Below, the mean nearest-neighbour distance and surface energy are listed for 6 films with (100) faces. These values were obtained from calculations with Tersoff in LAMMPS.

| crystal | crystal structure | film | mean nearest-neighbour distance (Å) | surface energy (J/m²) |
|---|---|---|---|---|
| Si2C(100) | Imm2 | 4.8 Å | 1.924 | 1.70 |
| SiO2(100) | Pna2_1 | 10.2 Å | 1.627 | 1.96 |
| Si5C(100) | Imm2 | 7.1 Å | 2.001 | 1.25 |
| SiC(100) | Pmma | 4.5 Å | 1.754 | 1.62 |
| Si9C(100) | Imm2 | 7.3 Å | 2.124 | 1.25 |
| Si3C(100) | Fmm2 | 10.2 Å | 1.902 | 1.55 |

- The largest mean nearest-neighbour distance in the table is found for Si9C(100) (2.124 Å), and the smallest for SiO2(100) (1.627 Å).
- A tendency can be seen for the surface energy to be lower where the mean nearest-neighbour distance is larger.
- This does not hold for Si2C(100) and SiC(100). The mean nearest-neighbour distance of Si2C(100) is larger (1.924 Å against 1.754 Å), but its surface energy is higher, at 1.70 J/m² against 1.62 J/m².